Table of ionisation energy and minimum direct gap for sheets that contain hafnium

Each of the 6 sheets that contain hafnium in the table was calculated with PBEsol in GPAW, and the columns give the ionisation energy and minimum direct gap that came out. Before these calculations, the structures had already been relaxed with r2SCAN+D3(BJ).

| crystal | form | ionisation energy (eV) | minimum direct gap (eV) |
|---|---|---|---|
| HfS2 | 2 layers | 6.4 | 1.870 |
| Hf3SeS5 | 2 layers | 6.2 | 1.521 |
| HfSeS | 5 layers | 5.8 | 0.557 |
| HfTiS4 | single layer | 6.1 | 0.373 |
| HfS3 | single layer | 5.9 | 1.022 |
| Hf2SnS6 | single layer | 6.6 | 1.570 |

A larger minimum direct gap is usually found in the crystals with a higher ionisation energy, although not in every case. The tendency does not hold for HfTiS4 and HfSeS. The ionisation energy of HfTiS4 is higher, 6.1 eV compared with 5.8 eV, but its minimum direct gap, 0.373 eV, is smaller than that of HfSeS, 0.557 eV. In the ionisation energy column the two ends are Hf2SnS6 and HfSeS: Hf2SnS6 has the highest ionisation energy with 6.6 eV, and HfSeS the lowest ionisation energy with 5.8 eV.